Table of effective hole mass, effective electron mass and band gap for crystals that contain nitrogen

The values of effective hole mass, effective electron mass and band gap in this table are calculated, not measured. They come from revPBE runs in Quantum ESPRESSO 7.5 for 6 crystals that contain nitrogen. Before these calculations, each structure had been relaxed with PBEsol. The column of mean atomic mass comes from the formula, not from the calculations.

| crystal | structure | mean atomic mass (u) | hole mass (mₑ) | electron mass (mₑ) | band gap (eV) |
|---|---|---|---|---|---|
| SiGe5N8 | R-3m | 35.9 | 0.78 | 0.400 | 2.32 |
| Si3Ge3N8 | R-3m | 29.6 | 0.66 | 0.333 | 1.85 |
| ScN | P6_3/mmc | 29.5 | 0.35 | 0.364 | 0.47 |
| Al2InB2N5 | R3m | 26.0 | 0.71 | 0.483 | 0.99 |
| Al2GaB2N5 | R3m | 21.5 | 0.69 | 0.413 | 2.76 |
| B6PN5 | R3 | 13.8 | 1.35 | 0.418 | 3.72 |

The largest band gap here is 3.72 eV, for B6PN5. The smallest is 0.47 eV, for ScN. Sorting by effective hole mass roughly sorts by band gap in the same direction. The match is not exact. Compare SiGe5N8 with Al2GaB2N5. The effective hole mass of SiGe5N8 is larger, at 0.78 mₑ versus 0.69 mₑ. Its band gap, at 2.32 eV versus 2.76 eV, is smaller all the same.